The table below lists the band gap and lattice parameter a of 6 crystals of space group R3m that contain hydrogen, all calculated with PBEsol in Quantum ESPRESSO.

| crystal | band gap (eV) | a (Å) |
|---|---|---|
| LiHO | 4.708 | 3.40 |
| SrPH | 0.596 | 4.60 |
| SrAsH | 0.440 | 4.71 |
| BaPH | 0.605 | 4.86 |
| NaHO | 3.346 | 3.76 |
| KHO | 3.504 | 4.24 |

The lattice parameter a ranges from 3.40 Å for LiHO up to 4.86 Å for BaPH. As a rough guide, the crystals whose lattice parameter a is larger are mostly the ones whose band gap is smaller. Compare BaPH with SrPH: the lattice parameter a is 4.86 Å for BaPH and 4.60 Å for SrPH, so BaPH has the larger lattice parameter a. Even so, its band gap of 0.605 eV is larger than the 0.596 eV of SrPH. Take LiHO 3.40 Å, NaHO 3.76 Å, KHO 4.24 Å. Only one element is replaced each time, by the next one down the same group, and the lattice parameter a goes up at each step. Among the 3 crystals that contain oxygen, the lattice parameter a averages 3.80 Å, while the other crystals average 4.72 Å.

As a rule, band gaps from PBEsol come out smaller than those from measurements.